## Crystals that contain sulfur: band gaps

The band gaps of 11 crystals that contain sulfur are shown below. They were computed with GPAW at the HSE06@PBE level. The crystal structures had been relaxed with PBEsol before these calculations. The mean atomic mass comes from the formula alone, not from the calculations.

```json
[
  {"crystal": "NaBS2", "structure": "P2_1/c", "band gap (eV)": 3.162, "mean atomic mass (u)": 24},
  {"crystal": "MgGeS3", "structure": "R-3", "band gap (eV)": 1.710, "mean atomic mass (u)": 39},
  {"crystal": "BaPbC2S2N2Cl2", "structure": "Pm", "band gap (eV)": 3.811, "mean atomic mass (u)": 53},
  {"crystal": "MgZn2Cd3S6", "structure": "P3m1", "band gap (eV)": 2.439, "mean atomic mass (u)": 57},
  {"crystal": "RbInS2", "structure": "I-42d", "band gap (eV)": 2.847, "mean atomic mass (u)": 66},
  {"crystal": "BaS2", "structure": "I4/mmm", "band gap (eV)": 2.163, "mean atomic mass (u)": 67},
  {"crystal": "Zr2CdPbS6", "structure": "Pmm2", "band gap (eV)": 1.740, "mean atomic mass (u)": 69},
  {"crystal": "HfSnS4", "structure": "P2_1", "band gap (eV)": 1.535, "mean atomic mass (u)": 71},
  {"crystal": "Zn2CdSe2S", "structure": "I-4m2", "band gap (eV)": 2.103, "mean atomic mass (u)": 72},
  {"crystal": "NaBiS2", "structure": "Cccm", "band gap (eV)": 1.348, "mean atomic mass (u)": 74},
  {"crystal": "Bi3AsS3", "structure": "R3m", "band gap (eV)": 1.621, "mean atomic mass (u)": 114}
]
```

Crystals with a higher mean atomic mass mostly have a smaller band gap. RbInS2 and MgGeS3 are an exception. RbInS2 has the higher mean atomic mass (66 u against 39 u). Yet its band gap is larger, at 2.847 eV against 1.710 eV.